Crystals of space group R3m that contain nitrogen: elastic constant C33 and elastic constant C13

For 7 crystals of space group R3m that contain nitrogen, the elastic constant C33 and elastic constant C13 were calculated with PET-MAD-S 1.6, using UPET, and are given below. The mean atomic mass was taken from the formula and was not calculated.

| crystal | mean atomic mass (u) | C33 (GPa) | C13 (GPa) |
|---|---|---|---|
| Si2PbN4 | 45.6 | 251 | 57.9 |
| TiRuCN | 43.7 | 286 | 97.7 |
| Ba2AuN | 121.4 | 77 | 29.4 |
| In5Sb3PN | 98.4 | 104 | 35.5 |
| Ti3V2CN4 | 31.4 | 412 | 192.5 |
| ScAl2GaN4 | 28.1 | 563 | 75.8 |
| In7P3N4 | 68.0 | 187 | 57.4 |

In most cases, a higher elastic constant C33 went with a higher elastic constant C13. The tendency did not hold for ScAl2GaN4 and TiRuCN. ScAl2GaN4 had an elastic constant C33 of 563 GPa and an elastic constant C13 of 75.8 GPa, while TiRuCN had 286 GPa and 97.7 GPa, so the higher elastic constant C33 came with the lower elastic constant C13.